Crystals of space group P4mm that contain oxygen: formation energy, density, band gap and lattice parameter a

The table below gives the formation energy, density, band gap and lattice parameter a of 9 crystals of space group P4mm that contain oxygen, calculated with WC in GPAW.

\begin{tabular}{lrrrr}
\hline
crystal & formation energy (eV/atom) & density (g/cm³) & band gap (eV) & a (Å) \\
\hline
Ti2GePbO6 & -2.309 & 6.074 & 1.3 & 5.34 \\
Ti2SnPbO6 & -2.352 & 6.643 & 0.8 & 5.41 \\
CaTaNO2 & -2.380 & 6.773 & 1.4 & 3.88 \\
BaTaNO2 & -2.410 & 8.639 & 0.9 & 4.06 \\
SrTaNO2 & -2.436 & 7.841 & 1.0 & 3.98 \\
CsNbO3 & -2.544 & 5.175 & 1.6 & 3.82 \\
NaNbO3 & -2.575 & 4.410 & 1.7 & 3.91 \\
KNbO3 & -2.624 & 4.675 & 1.6 & 3.96 \\
BaTiO3 & -3.190 & 6.071 & 1.8 & 3.97 \\
\hline
\end{tabular}

If we sort the table by lattice parameter a, Ti2SnPbO6 comes out on top with 5.41 Å and CsNbO3 at the bottom with 3.82 Å. Here band gap and lattice parameter a tend to go in opposite directions: where the band gap is larger, the lattice parameter a is mostly smaller. BaTiO3 and CaTaNO2 run against this: BaTiO3 has the larger band gap (1.8 eV against 1.4 eV), yet its lattice parameter a is larger (3.97 Å against 3.88 Å). It helps to group the crystals. Those that contain titanium, 3 in all, have a mean lattice parameter a of 4.91 Å, while the others come to 3.94 Å. It is worth remembering that these calculations do not settle whether the crystals can be made. Several of them may exist only on paper.